# Surface energy and work function for films with (100) faces: calculated values

The table below lists surface energy and work function for 14 films with (100) faces, all calculated with r2SCAN in VASP 6.6.1.

```
crystal	crystal structure	film	surface energy (J/m²)	work function (eV)
Cu2GeSe3(100)	Imm2	7.9 Å	0.34	5.11
KNi2Se2(100)	I4/mmm	3.9 Å	0.35	4.46
CuAuSn(100)	I4/mmm	4.1 Å	0.88	4.31
PdSn(100)	Pnma	6.1 Å	1.19	4.35
YC2(100)	I4/mmm	9.1 Å	1.35	3.06
NiPdSiGe(100)	Pmn2_1	8.3 Å	1.44	4.67
In3Ru(100)	P4_2/mnm	17.5 Å	1.52	4.05
ThCu2Si2(100)	I4/mmm	4.1 Å	1.70	3.95
TaW2Si6(100)	C2/m	4.0 Å	2.14	4.68
HfTiMo2Si4(100)	C2/m	12.5 Å	2.23	3.92
Al2Ru(100)	Fddd	3.5 Å	2.37	3.77
Ta8Pt(100)	I4/mmm	9.6 Å	3.31	3.88
MgGa2SiN4(100)	I-42m	4.5 Å	3.43	5.81
V3B2(100)	P4/mbm	11.4 Å	4.16	4.09
```

Knowing the surface energy of a crystal here tells you little about its work function. Among the crystals that contain copper, 3 in number, the mean surface energy is 0.97 J/m². For the other crystals it is 2.14 J/m². Of all entries, V3B2(100) has the highest surface energy, at 4.16 J/m², and Cu2GeSe3(100) the lowest, at 0.34 J/m².